FLEUR was used to compute the densities of states near the Fermi level of 15 crystals that contain tantalum with LDA (VWN). The table collects the results. Before these calculations, the structures had been relaxed with PBE. The mean atomic mass is simply worked out from the chemical formula, not from the calculations.

| crystal | DOS within 0.2 eV of the Fermi level (states/eV per atom) | mean atomic mass (u) |
|---|---|---|
| TaRu (P4/mmm) | 1.03 | 141.0 |
| YHf2Ta (Pmm2) | 1.02 | 156.7 |
| TaWN2 (P3m1) | 0.63 | 98.2 |
| Ta2PtWSi4 (Pm) | 0.59 | 106.6 |
| Ta2Mo3 (Fmmm) | 0.57 | 129.9 |
| ZrTi2TaVN5 (Imm2) | 0.57 | 48.9 |
| TaNbSi (P3m1) | 0.50 | 100.6 |
| Ta3VMoC5 (R3m) | 0.45 | 75.0 |
| TaN (rock salt) | 0.42 | 97.5 |
| TaNb3CN3 (R3m) | 0.42 | 64.2 |
| TaNbN (P3m1) | 0.41 | 96.0 |
| Ta3Mo3N4 (P4mm) | 0.34 | 88.7 |
| TiTaC2 (R-3m) | 0.31 | 63.2 |
| HfTa2C3 (P-3m1) | 0.28 | 96.1 |
| Ba2TiTaO6 (Fm-3m) | 0.23 | 59.9 |

At the top for density of states near the Fermi level stands TaRu, with 1.03 states/eV per atom. At the bottom stands Ba2TiTaO6, with 0.23 states/eV per atom. As a rule, the density of states near the Fermi level goes up with the mean atomic mass. It is a tendency, not a law. The tendency does not hold for HfTa2C3 and ZrTi2TaVN5. With 96.1 u against 48.9 u, HfTa2C3 has the higher mean atomic mass, but with 0.28 states/eV per atom against 0.57 states/eV per atom, its density of states near the Fermi level is lower.